# Values of transverse speed of sound and estimated Vickers hardness for crystals of space group C2

Here we look at 9 crystals of space group C2. For each one the table gives transverse speed of sound and estimated Vickers hardness, calculated with PBEsol using VASP 6.6.1.

```
crystal,transverse speed of sound (km/s),estimated Vickers hardness (GPa)
AlIn4As3P2,2.50,4.7
AlIn3Sb2As2,2.17,3.8
Si3Ge2SnN8,4.52,15.3
Ga2In3P5,2.92,5.9
Al2GaInB2Sb6,2.42,4.7
Si3Ge3N8,5.09,18.4
Al6Sb2As3P,3.08,5.4
Al8Sb4As3P,2.96,5.2
Al6Sb2AsP3,3.32,5.6
```

The highest transverse speed of sound in this set belongs to Si3Ge3N8, and the lowest transverse speed of sound belongs to AlIn3Sb2As2. Their values are 5.09 km/s and 2.17 km/s. Compare the columns for transverse speed of sound and estimated Vickers hardness. Where the transverse speed of sound is higher, the estimated Vickers hardness is mostly higher too. Not every pair fits. Compare Al6Sb2As3P (transverse speed of sound 3.08 km/s, estimated Vickers hardness 5.4 GPa) with Ga2In3P5 (transverse speed of sound 2.92 km/s, estimated Vickers hardness 5.9 GPa). The transverse speed of sound is higher for Al6Sb2As3P, and yet the estimated Vickers hardness is lower. Averaged over the 6 crystals that contain aluminium, the transverse speed of sound is 2.74 km/s. Averaged over all other crystals, it is 4.18 km/s.